Listed below are 6 crystals that contain nickel together with their density of states near the Fermi level and Fermi velocity, as obtained from calculations with RPBE in the unnamed code. Prior to these calculations, the structures had been relaxed with PBE. Unlike the other columns, the mean atomic mass is derived from the formula alone and not from the calculations.

| crystal | structure | DOS within 0.2 eV of the Fermi level (states/eV per atom) | mean Fermi velocity (×10⁵ m/s) | mean atomic mass (u) |
|---|---|---|---|---|
| NiPtW2 | C2/m | 0.878 | 4.447 | 155.4 |
| NiAu | R-3m | 1.264 | 2.943 | 127.8 |
| NiPtTe2 | P-3m1 | 0.650 | 5.061 | 127.2 |
| NiPtRu2 | C2/m | 1.503 | 2.987 | 114.0 |
| Fe2NiPt | C2/m | 0.847 | 3.165 | 91.4 |
| FeCoNi | P3m1 | 1.204 | 2.477 | 57.8 |

Among the entries, NiPtTe2 has the highest Fermi velocity, at 5.061 ×10⁵ m/s, and FeCoNi has the lowest Fermi velocity, at 2.477 ×10⁵ m/s. As a rule, though not without exceptions, a higher Fermi velocity is accompanied by a lower density of states near the Fermi level. Against this tendency, NiPtRu2 has a higher Fermi velocity than FeCoNi (2.987 ×10⁵ m/s and 2.477 ×10⁵ m/s) but a higher density of states near the Fermi level (1.503 states/eV per atom and 1.204 states/eV per atom).